**Properties of crystals of space group Cm: shear modulus and maximum zone-centre phonon frequency without LO shift**

This table collects calculated shear modulus and maximum zone-centre phonon frequency without LO shift for 9 crystals of space group Cm. All values come from MACE-MPA-0 calculations carried out in MACE.

| crystal | shear modulus (GPa) | max. phonon at Γ, no LO shift (cm⁻¹) |
|---|---|---|
| Ta3W3C5 | 136.12 | 642.5 |
| AlGa2In3N6 | 66.10 | 668.6 |
| Ge13C3 | 33.15 | 496.8 |
| MgZn5Se6 | 23.05 | 281.9 |
| FePtB | 36.09 | 566.5 |
| Ga6AsP5 | 35.04 | 401.5 |
| Al4In2Sb3As3 | 24.27 | 318.8 |
| TiTaNb5N7 | 79.17 | 545.9 |
| MgZnSi2O6 | 45.79 | 975.5 |

In this table the highest shear modulus belongs to Ta3W3C5 (136.12 GPa) and the lowest to MgZn5Se6 (23.05 GPa). A higher maximum zone-centre phonon frequency without LO shift generally goes with a higher shear modulus in this table, with some exceptions. Compared with Ta3W3C5, MgZnSi2O6 has the higher maximum zone-centre phonon frequency without LO shift (975.5 cm⁻¹ against 642.5 cm⁻¹) and yet the lower shear modulus (45.79 GPa against 136.12 GPa).